Table of volume per atom, density and minimum direct gap for crystals of three elements

Calculated data: volume per atom, density and minimum direct gap of 12 crystals of three elements. Method: BLYP. Program: Quantum ESPRESSO.

```
crystal                    volume per atom (Å³)  density (g/cm³)  minimum direct gap (eV)
SrHfO3 (cubic perovskite)                14.553             7.17                    4.113
HfSiO4 (Cmmm)                            10.687             7.01                    1.923
NbFeP (half-Heusler)                     14.964             6.65                    1.183
LaOF (half-Heusler)                      16.538             5.82                    4.644
LaOF (R-3m)                              16.731             5.75                    4.193
SnSiO4 (Cmmm)                            10.495             5.56                    1.587
SiGeO4 (Cmmm)                             9.132             4.99                    2.410
Sr3PbF8 (Pm-3m)                          17.525             4.91                    5.777
TiGeO4 (Cmmm)                            10.556             4.84                    1.171
YCuO2 (P6_3/mmc)                         16.148             4.74                    2.707
Mg3PbF8 (Pm-3m)                          12.639             4.73                    5.101
ScNbO4 (P2/c)                            12.244             4.56                    3.380
```

In this table, minimum direct gap and density show no clear relation. For density, the top value is 7.17 g/cm³, for SrHfO3. The bottom value is 4.56 g/cm³, for ScNbO4.